For 9 point defects in crystals that contain tellurium, the maximum atomic spin moment, change in volume per atom and distance to the site's neighbours were calculated with rVV10 using the unnamed plane-wave code, and the results are collected in the table below.

```
crystal,crystal structure,defect,max. spin moment of an atom (μB),change in volume (%),mean distance to neighbours (Å)
MnGe2Te4,R-3m,"Sn-doped, cell of 28 atoms",3.25,2.34,2.990
V3WTe4S4,P3m1,25% I,0.78,0.68,2.704
MoTe2,P6_3/mmc,"Mn-doped, cell of 24 atoms",1.97,-0.09,2.676
V2Mo2Te7Se,P3m1,16.7% Fe,1.46,-0.47,2.665
GeSb4Te6S,P-3m1,"Ti-doped, cell of 48 atoms",0.85,-0.55,2.902
TiMoTe4,P-6m2,25% V,1.16,-1.12,2.757
Sb2Te3,R-3m,"Re-doped, cell of 35 atoms",1.08,-1.53,2.777
VWTe2Se2,P-6m2,"As-doped, cell of 24 atoms",0.68,-1.70,2.487
GeSb2Te4,R3m,"Pd-doped, cell of 28 atoms",0.28,-2.99,2.890
```

There is a broad tendency for a larger maximum atomic spin moment to go with a larger change in volume per atom. For TiMoTe4 with 25% V and V3WTe4S4 with 25% I the pattern is reversed: TiMoTe4 with 25% V has the larger maximum atomic spin moment (1.16 μB vs 0.78 μB) but the smaller change in volume per atom (-1.12 % vs 0.68 %).